### Calculated values of band gap, formation energy, density and mean nearest-neighbour distance across crystals that contain sulfur

The table lists the band gap, formation energy, density and mean nearest-neighbour distance of 12 crystals that contain sulfur. We calculate all values with r2SCAN in the unnamed plane-wave code.

\begin{tabular}{lrrrrr}
\hline
crystal & structure & band gap (eV) & formation energy (eV/atom) & density (g/cm³) & mean nearest-neighbour distance (Å) \\
\hline
CuCSN & P6\_3mc & 2.17 & 0.0972 & 2.977 & 1.47 \\
Mg2ZnCdS4 & Pm & 2.81 & -1.2780 & 3.267 & 2.40 \\
ZnGeS3 & R-3 & 1.32 & -0.4507 & 3.931 & 2.29 \\
LiIn2CuS4 & I-4 & 1.15 & -0.9035 & 4.056 & 2.37 \\
CuBS2 & I-42d & 1.95 & -0.4657 & 4.089 & 2.03 \\
Zn4Cd2Se3S3 & Cm & 1.59 & -0.8475 & 4.936 & 2.41 \\
Cu4SO & P-43m & 1.46 & -0.3202 & 5.282 & 1.89 \\
In2CS & R3m & 0.00 & 0.0823 & 5.423 & 2.28 \\
NiCuSeS & P3m1 & 0.00 & -0.2230 & 5.689 & 2.26 \\
Cd3PbS4 & Pm-3m & 0.00 & -0.6693 & 6.385 & 2.80 \\
HgPbSeS & P4/mmm & 0.00 & -0.3313 & 8.522 & 2.86 \\
CuPtTeS & I-4m2 & 0.00 & -0.0440 & 9.505 & 2.50 \\
\hline
\end{tabular}

The band gap and the density run in opposite directions: where the band gap is larger, the density is usually lower. The trend does not hold for CuBS2 and ZnGeS3. Although the band gap of CuBS2 is larger (1.95 eV against 1.32 eV), its density is higher (4.089 g/cm³ against 3.931 g/cm³). Such calculations cannot tell whether each crystal is accessible in practice. Some of the structures exist only on paper.